For this exercise we take 12 crystals of space group P-3m1 and tabulate their volume per atom and formation energy, values that were calculated with SevenNet-l3i5 using SevenNet.

| crystal | volume per atom (Å³) | formation energy (eV/atom) |
|---|---|---|
| Lu2O3 | 12.7 | −3.61 |
| LaLuAl2O6 | 12.5 | −3.18 |
| TiSiO4 | 20.6 | −2.85 |
| Ba3SrNb2O9 | 16.4 | −2.84 |
| LuScGa2O6 | 11.7 | −2.73 |
| Li3Ta2NbO9 | 12.6 | −2.50 |
| TaWN2 | 10.6 | −0.50 |
| MnCdSe2 | 22.3 | −0.43 |
| CoRu2Si6 | 14.1 | −0.41 |
| GeSn2S3 | 23.4 | −0.34 |
| RuRe | 14.4 | −0.02 |
| FeCo5 | 10.6 | 0.07 |

No clear connection between the formation energy and the volume per atom can be read from these values.